Overview of volume per atom, density and band gap for crystals of space group Fddd that contain oxygen

Below are 6 crystals of space group Fddd that contain oxygen with their volume per atom, density and band gap, as calculated in the unnamed code with r2SCAN. The mean atomic mass in the table comes straight from the formula, not from the calculations.

| crystal | volume per atom (Å³) | density (g/cm³) | mean atomic mass (u) | band gap (eV) |
|---|---|---|---|---|
| Li2SO4 | 10.019 | 2.6 | 16 | 7.00 |
| Na2SO4 | 12.484 | 2.7 | 20 | 5.94 |
| Na2SeO4 | 13.768 | 3.3 | 27 | 4.38 |
| Ag2SO4 | 13.683 | 5.4 | 45 | 1.69 |
| LiAuO | 12.874 | 9.5 | 73 | 0.93 |
| Ag2SeO4 | 14.738 | 5.8 | 51 | 0.91 |

Of all crystals in the table, Ag2SeO4 has the largest volume per atom (14.738 Å³) and Li2SO4 the smallest volume per atom (10.019 Å³). There is a rough trend that the band gap is smaller where the volume per atom is larger.

The trend breaks for Na2SeO4 and LiAuO. Na2SeO4 has a volume per atom of 13.768 Å³ and LiAuO one of 12.874 Å³, yet the band gap is 4.38 eV for Na2SeO4 and 0.93 eV for LiAuO, so larger for Na2SeO4. Na2SeO4 and Ag2SO4 have nearly the same volume per atom (13.768 Å³ and 13.683 Å³), but clearly different band gaps (4.38 eV and 1.69 eV). The 3 crystals that contain sulfur have a mean volume per atom of 12.062 Å³, the others one of 13.793 Å³.